This memo reports density, band gap and volume per atom for 9 crystals of 5 elements. All values come from HSE06 calculations in the unnamed code.

```
crystal                density (g/cm³)  band gap (eV)  volume per atom (Å³)
ZnCu2GeTe3Se (P1)                5.778            0.8                 26.11
ZrHfTiAlN (Amm2)                 7.491            0.0                 15.90
Sr2ZnCu2S2O2 (I4/mmm)            5.392            2.3                 15.87
AlGaCd2As2S2 (Pm)                4.630            1.7                 24.01
Ta2V2Si4AsP3 (I4mm)              7.245            0.0                 14.21
Ga2CuAgTe2Se2 (C2)               5.700            1.2                 26.37
Co2Cu2AgAuSn2 (Pmmm)            11.003            0.0                 14.85
LiTaNbAgO6 (R3)                  6.951            3.8                 11.58
BaSrCa2Sb2O (Imm2)               4.479            1.3                 29.91
```

The mean band gap is 2.5 eV over the 3 crystals that contain oxygen and 0.6 eV over the others. A higher density usually goes with a smaller band gap in this set. Compare LiTaNbAgO6 and BaSrCa2Sb2O. The density of LiTaNbAgO6 is higher, 6.951 g/cm³ against 4.479 g/cm³, yet its band gap of 3.8 eV is larger than the 1.3 eV of BaSrCa2Sb2O.